The minimum direct gaps given here for 9 crystals that contain indium are computed values. They come from PBE+D3 calculations carried out with ABINIT. The crystal structures were relaxed beforehand with PBE. The mean atomic mass is given for reference. It is obtained from the formula, not from the calculations.

| crystal | minimum direct gap (eV) | mean atomic mass (u) |
|---|---|---|
| AlGaIn2N4 (Pm) | 0.8 | 48 |
| Ga3InN4 (P3m1) | 0.6 | 48 |
| Al2InP3 (Imm2) | 1.7 | 44 |
| AlGaIn2As2P2 (Pm) | 0.4 | 67 |
| Al2InSb3 (Imm2) | 0.6 | 89 |
| AlGaIn2O6 (P-6m2) | 1.9 | 42 |
| AlGaIn2P4 (Pm) | 1.1 | 56 |
| Al2InAs3 (Imm2) | 0.9 | 66 |
| Ga3InP4 (P3m1) | 0.8 | 56 |

The minimum direct gap of AlGaIn2O6 is the largest in this set, at 1.9 eV. At the other end, AlGaIn2As2P2 has a minimum direct gap of 0.4 eV. Crystals with a larger minimum direct gap tend to have a lower mean atomic mass. The trend is not strict. An example against the trend is Al2InAs3. Its minimum direct gap of 0.9 eV exceeds the 0.6 eV of Ga3InN4. Its mean atomic mass of 66 u is nonetheless higher than that of Ga3InN4, which is 48 u. AlGaIn2P4 and AlGaIn2N4 form another exception. The minimum direct gap of AlGaIn2P4 (1.1 eV) is larger than that of AlGaIn2N4 (0.8 eV). The mean atomic mass of AlGaIn2P4 (56 u) is, however, higher than that of AlGaIn2N4 (48 u).